Here are 16 crystals of space group P-3m1 with their Poisson's ratio, density and heat capacity at 300 K. The values come from PBEsol calculations run in Quantum ESPRESSO. The mean atomic mass column comes straight from the formula, not from the calculations.

```
crystal,mean atomic mass (u),Poisson's ratio,density (g/cm³),isobaric heat capacity at 300 K (J/(K·mol of atoms))
Be2AlRh3,59,0.28,8.575,21.72
Sc3Ag2Ir,90,0.35,8.296,24.83
Al3Rh2Ru,65,0.26,8.202,22.43
BaSr2Hg3,152,0.28,8.028,26.02
Al3NiRu2,57,0.26,7.467,22.34
AlIn2N3,50,0.26,7.446,20.51
ZnBe2Cu3,46,0.32,7.230,22.61
La2O3,65,0.34,6.760,22.02
BaCd2As2,102,0.27,6.344,24.70
SrZn2N2,49,0.22,6.218,21.75
CaCd2Sb2,102,0.31,6.072,24.83
CaZn2As2,64,0.26,5.244,24.19
YSc2N3,37,0.20,5.021,19.91
BaMg2Sb2,86,0.23,4.509,24.23
Rb2PdC2,60,0.31,3.885,21.54
CaAl2Si2,30,0.24,2.425,22.39
```

Of all the crystals listed, BaSr2Hg3 has the highest heat capacity at 300 K and YSc2N3 the lowest heat capacity at 300 K: 26.02 J/(K·mol of atoms) and 19.91 J/(K·mol of atoms), respectively. Broadly, the crystals with a higher mean atomic mass are the ones with a higher heat capacity at 300 K, though there are exceptions. One exception is Rb2PdC2 compared with ZnBe2Cu3: the mean atomic mass of Rb2PdC2 is higher (60 u against 46 u), but its heat capacity at 300 K is lower, at 21.54 J/(K·mol of atoms) against 22.61 J/(K·mol of atoms). The 3 crystals that contain nitrogen have a mean heat capacity at 300 K of 20.72 J/(K·mol of atoms). The rest come to 23.37 J/(K·mol of atoms).